This table holds calculated Young's modulus and elastic constant C13 for 9 crystals that contain silicon. I ran the calculations in UPET at the PET-OMAD-S level. I did not calculate the mean atomic mass. It follows directly from the formula of each crystal.

| crystal | structure | Young's modulus (GPa) | C13 (GPa) | mean atomic mass (u) |
|---|---|---|---|---|
| TaSi2 | P6_422 | 308 | 103 | 79.0 |
| HfSiSe | P4/nmm | 185 | 78 | 95.2 |
| BSi2As | I-42d | 180 | 71 | 35.5 |
| TiNb3Si2C6 | P3m1 | 176 | 133 | 37.9 |
| LaIrSi3 | I4mm | 141 | 89 | 83.1 |
| Si4Ge5Sn | R3m | 93 | 37 | 59.4 |
| Si3Sn | P-4m2 | 91 | 53 | 50.7 |
| Li4HgRh2Si | R3m | 78 | 49 | 57.8 |
| SiPb3S8 | R-3m | 43 | 25 | 75.5 |

The elastic constant C13 tends to grow with the Young's modulus, with some exceptions. One deviation concerns HfSiSe and TiNb3Si2C6: with 185 GPa against 176 GPa, HfSiSe has the higher Young's modulus, yet its elastic constant C13, 78 GPa, is lower than the 133 GPa of TiNb3Si2C6. BSi2As and LaIrSi3 also go against the tendency: BSi2As has the higher Young's modulus (180 GPa against 141 GPa), yet its elastic constant C13 is lower than that of LaIrSi3 (71 GPa against 89 GPa). The elastic constant C13 of TiNb3Si2C6, 133 GPa, is the highest in the table, and that of SiPb3S8, 25 GPa, is the lowest.